For 6 single layers that contain tellurium we calculated the net spin moment per atom and band gap with LDA, using FLEUR. The results are collected in the table below. Prior to these calculations, all structures were relaxed with PBE.

```
crystal      net moment per atom (μB)  band gap (eV)
La2MnTe2Se2                     0.714            0.6
MnBi2Te2Se2                     0.714            0.4
MnSb2Te2Se2                     0.714            0.3
VTe2                            0.077            0.0
VTeSe                           0.226            0.0
HfVTe2Se2                       0.217            0.0
```

The mean net spin moment per atom is 0.173 μB for the 3 crystals that contain vanadium and 0.714 μB for those that do not. Broadly speaking, the net spin moment per atom follows the band gap: where one is larger, the other is usually larger.